## The minimum direct gap, ionisation energy and electron affinity of films with (010) faces

Here we collect calculated values of the minimum direct gap, ionisation energy and electron affinity for 10 films with (010) faces. Every value comes from r2SCAN calculations run in the unnamed plane-wave code. The geometries used here come from an earlier relaxation with PBE.

| crystal | crystal structure | film | minimum direct gap (eV) | ionisation energy (eV) | electron affinity (eV) |
|---|---|---|---|---|---|
| ZrO2(010) | P2_1/c | 5.2 Å | 2.68 | 4.0 | 1.338 |
| YTaPb2O6(010) | Amm2 | 6.2 Å | 3.78 | 5.8 | 2.019 |
| Na3ScCl6(010) | P2_1/c | 14.4 Å | 3.79 | 7.4 | 3.640 |
| Ge2Sn2C(010) | Cm | 7.9 Å | 0.29 | 4.5 | 4.261 |
| MgZn2O3(010) | – | 15 Å, Zn at the surface | 2.05 | 6.3 | 4.315 |
| MgCd3O4(010) | Cm | 5.3 Å | 1.56 | 5.9 | 4.329 |
| Ta2O5(010) | Pmmn | 13.1 Å | 2.63 | 5.9 | 4.359 |
| Nb2Se3(010) | P2_1/m | 3.4 Å | 0.18 | 4.8 | 4.651 |
| BaAu2PbO4(010) | C2/m | 7.6 Å | 0.34 | 5.0 | 4.673 |
| Al2AsP(010) | Cm | 6.0 Å | 0.61 | 5.7 | 5.071 |

As a general trend, a crystal with a larger minimum direct gap tends to have a smaller electron affinity. Compare Ta2O5(010) with Ge2Sn2C(010). The minimum direct gap is 2.63 eV for Ta2O5(010) and 0.29 eV for Ge2Sn2C(010), so Ta2O5(010) has the larger minimum direct gap, but its electron affinity is larger: 4.359 eV against 4.261 eV. With minimum direct gaps of 2.68 eV and 2.63 eV, ZrO2(010) and Ta2O5(010) are close in this respect, yet the electron affinity is 1.338 eV for the one and 4.359 eV for the other. The electron affinity ranges from 1.338 eV for ZrO2(010) up to 5.071 eV for Al2AsP(010).